## Results for point defects in crystals that contain cadmium: maximum shift of a host atom, gap between filled and empty levels and outward shift of the neighbours

The table lists the maximum shift of a host atom, gap between filled and empty levels and outward shift of the neighbours of 9 point defects in crystals that contain cadmium, calculated with r2SCAN in VASP 6.6.1.

| crystal | crystal structure | defect | max. shift of a host atom (Å) | gap between filled and empty levels (eV) | mean outward shift of neighbours (Å) |
|---|---|---|---|---|---|
| MgZn2Cd3O6 | P3m1 | Cd-on-Mg antisite, cell of 48 atoms | 0.198 | 0.37 | 0.2 |
| MgCdHgSe3 | P3m1 | Hg-on-Mg antisite, cell of 24 atoms | 0.133 | 0.51 | 0.1 |
| Mg4ZnCdO6 | P2/m | O vacancy (site 3 of 4), cell of 23 atoms | 0.030 | 0.73 | 0.0 |
| CdTe | zinc blende | Cd-on-Te antisite, cell of 32 atoms | 0.012 | 0.00 | 0.0 |
| MgCdHgTe3 | Imm2 | Te vacancy (next to 2 Cd and 2 Mg), cell of 29 atoms | 0.904 | 1.28 | −0.1 |
| Cd2SeS | P3m1 | Cd vacancy (next to 1 S and 3 Se), cell of 35 atoms | 0.229 | 0.00 | −0.2 |
| Cd4SiGeO8 | P2/m | Si-on-Cd antisite (site 1 of 2), cell of 28 atoms | 0.508 | 0.00 | −0.2 |
| ZnCd3Se4 | P-43m | Se vacancy, cell of 31 atoms | 0.651 | 1.82 | −0.3 |
| CdSe | wurtzite | Se vacancy, cell of 35 atoms | 0.936 | 1.65 | −0.4 |

The maximum shift of a host atom and the outward shift of the neighbours tend to move in opposite directions: where the maximum shift of a host atom is larger, the outward shift of the neighbours is usually smaller. Compare the Cd-on-Mg antisite in MgZn2Cd3O6 and the Cd-on-Te antisite in CdTe: the maximum shift of a host atom of the Cd-on-Mg antisite in MgZn2Cd3O6 is larger (0.198 Å against 0.012 Å), while its outward shift of the neighbours of 0.2 Å is larger than the 0.0 Å of the Cd-on-Te antisite in CdTe. Averaged over the 4 crystals that contain magnesium, the outward shift of the neighbours is 0.1 Å. For the rest it is −0.2 Å. The outward shift of the neighbours is largest for the Cd-on-Mg antisite in MgZn2Cd3O6 and smallest for the Se vacancy in CdSe, with values of 0.2 Å and −0.4 Å.